Calculated band gap and formation energy of crystals of space group C2/m that contain oxygen

In this example, 15 crystals of space group C2/m that contain oxygen are compared. Their band gap and formation energy were calculated with PBEsol, using VASP. It should be kept in mind that the mean atomic mass follows from the formula and is not a result of the calculations.

| crystal | band gap (eV) | formation energy (eV/atom) | mean atomic mass (u) |
|---|---|---|---|
| BiFeO3 | 0.0 | -1.25 | 62.56 |
| Hf5N5O2 | 0.0 | -2.30 | 82.87 |
| AlFeAs2O6 | 0.0 | -1.37 | 32.87 |
| GaInSiO4 | 0.0 | -1.79 | 39.52 |
| Bi8TeSe3O8 | 0.2 | -1.03 | 108.22 |
| Nb4Cu2O11 | 0.5 | -2.28 | 39.69 |
| Tl2CuAuO2 | 0.7 | -0.37 | 116.88 |
| AlCu3Rh2O6 | 0.9 | -1.18 | 43.29 |
| AgBiO2 | 1.1 | -0.80 | 87.21 |
| ScGaCu2O4 | 1.3 | -1.89 | 38.22 |
| Ti3GeO8 | 1.4 | -2.79 | 28.69 |
| AgSbO2 | 1.6 | -0.86 | 65.41 |
| ZrTiZn2O6 | 2.3 | -2.52 | 36.58 |
| Y2ScAg3O6 | 2.4 | -2.34 | 53.53 |
| KNbO3 | 3.5 | -2.55 | 36.00 |

When the crystals are compared in pairs, the one with the higher formation energy usually also has the higher mean atomic mass. Not all crystals follow the trend, as AlFeAs2O6 and Y2ScAg3O6 show. The formation energy is higher for AlFeAs2O6 (-1.37 eV/atom versus -2.34 eV/atom), but the mean atomic mass of AlFeAs2O6, 32.87 u, is lower than that of Y2ScAg3O6, 53.53 u. A second case of this kind is given by AlCu3Rh2O6 and Hf5N5O2. The formation energy is -1.18 eV/atom for AlCu3Rh2O6 and -2.30 eV/atom for Hf5N5O2, so it is higher for AlCu3Rh2O6. The mean atomic mass, however, is 43.29 u for AlCu3Rh2O6 and 82.87 u for Hf5N5O2, which means that it is lower for AlCu3Rh2O6.